This table lists 7 crystals of space group Amm2 with their volume per atom and Fermi velocity. All values were calculated with PBE in SIESTA.

```
crystal	volume per atom (Å³)	mean Fermi velocity (×10⁵ m/s)
CoAgB2	10.32	2.705
CoAuB2	10.35	2.714
CdCoB2	11.09	2.858
YCoC2	12.08	2.233
ScNbSi2	16.87	3.345
ScNbGe2	18.28	3.494
Ca2AgSn	28.13	4.369
```

Of all entries, Ca2AgSn has the largest volume per atom (28.13 Å³) and CoAgB2 the smallest (10.32 Å³). On the whole, Fermi velocity follows volume per atom: where the volume per atom is larger, the Fermi velocity tends to be higher.

Against this tendency, YCoC2 has a larger volume per atom than CoAuB2 (12.08 Å³ against 10.35 Å³) but a lower Fermi velocity (2.233 ×10⁵ m/s against 2.714 ×10⁵ m/s). The 4 crystals that contain cobalt have a mean volume per atom of 10.96 Å³. For the others, the mean is 21.09 Å³.